## Magnesium-doped crystals and their change in volume per atom and distance to the site's neighbours

The table below lists change in volume per atom and distance to the site's neighbours for 8 magnesium-doped crystals. All values are calculated, using LDA in VASP.

<table>
<tr><th>crystal</th><th>crystal structure</th><th>defect</th><th>change in volume (%)</th><th>mean distance to neighbours (Å)</th></tr>
<tr><td>GaN</td><td>Cmc2_1</td><td>Mg-doped, +1.2% biaxial strain in the (11-20) plane, cell of 32 atoms</td><td>0.117</td><td>2.037</td></tr>
<tr><td>Sc7AlN8</td><td>Cmmm</td><td>Mg-doped, cell of 32 atoms</td><td>-0.243</td><td>2.264</td></tr>
<tr><td>ScZnAlO4</td><td>R3m</td><td>Mg-doped, cell of 28 atoms</td><td>-0.890</td><td>2.101</td></tr>
<tr><td>Ga5AsP4</td><td>R3m</td><td>Mg-doped, cell of 30 atoms</td><td>1.176</td><td>2.459</td></tr>
<tr><td>Ag</td><td>fcc</td><td>Mg-doped, cell of 27 atoms</td><td>0.283</td><td>2.831</td></tr>
<tr><td>LiAg7</td><td>Fm-3m</td><td>Mg-doped, cell of 32 atoms</td><td>0.020</td><td>2.814</td></tr>
<tr><td>Al4GaCuO8</td><td>F-43m</td><td>Mg-doped, cell of 28 atoms</td><td>0.792</td><td>2.018</td></tr>
<tr><td>Al2InN3</td><td>Cmc2_1</td><td>Mg-doped, cell of 24 atoms</td><td>1.765</td><td>2.042</td></tr>
</table>

In this set, distance to the site's neighbours and change in volume per atom look unrelated.